Point defects in crystals that contain gallium compared by maximum shift of a host atom and outward shift of the neighbours

We calculated the maximum shift of a host atom and outward shift of the neighbours of 15 point defects in crystals that contain gallium with PBEsol. The calculations used the unnamed code. The table gives the results.

| crystal | crystal structure | defect | max. shift of a host atom (Å) | mean outward shift of neighbours (Å) |
|---|---|---|---|---|
| AlGaPN | R3m | Al-on-P antisite, cell of 28 atoms | 0.588 | -0.2 |
| Ga2In6As7P | Pm | As-on-In antisite (site 4 of 6), cell of 32 atoms | 0.132 | 0.0 |
| GaBSb2 | P3m1 | Ga-on-Sb antisite (next to 4 B), cell of 32 atoms | 0.092 | -0.1 |
| AlGaS3 | R3c | Ga vacancy, cell of 39 atoms | 0.192 | 0.0 |
| Ba7Ga4As9 | Pmmn | As vacancy (site 5 of 5), cell of 39 atoms | 0.540 | -0.4 |
| AlGa2InO6 | Cm | Ga vacancy (site 2 of 2), cell of 29 atoms | 0.335 | 0.2 |
| Al2GaN3 | P3m1 | N vacancy (site 5 of 6), cell of 47 atoms | 0.083 | 0.0 |
| GaIn5SbAs5 | P3m1 | In vacancy (site 1 of 5), cell of 47 atoms | 0.532 | -0.3 |
| Ga3SbAs2 | P3m1 | Ga vacancy (site 1 of 6), cell of 47 atoms | 0.420 | -0.2 |
| Al4Ga2Sb5As | P3m1 | Sb vacancy (site 2 of 5), cell of 35 atoms | 0.814 | -0.6 |
| GaIn2P3 | P3m1 | Ga vacancy, cell of 23 atoms | 0.497 | -0.2 |
| Al4GaAsP4 | R3m | Ga-on-As antisite, cell of 70 atoms | 0.136 | 0.0 |
| GaInBiAs | R3m | As-on-Bi antisite, cell of 28 atoms | 0.204 | -0.2 |
| AlGa3In2P6 | P3m1 | In-on-P antisite (site 5 of 6), cell of 36 atoms | 0.247 | 0.2 |
| Ga5Pd | I4/mcm | Pd-on-Ga antisite (9-fold site), cell of 48 atoms | 0.186 | -0.1 |

Crystals with a larger maximum shift of a host atom tend to have a smaller outward shift of the neighbours. Compare the Ga vacancy in AlGa2InO6 with the Ga-on-Sb antisite in GaBSb2. The maximum shift of a host atom of the Ga vacancy in AlGa2InO6 is larger, at 0.335 Å against 0.092 Å. But its outward shift of the neighbours is larger, at 0.2 Å against -0.1 Å. The Sb vacancy in Al4Ga2Sb5As has the largest maximum shift of a host atom, 0.814 Å. The N vacancy in Al2GaN3 has the smallest maximum shift of a host atom, 0.083 Å.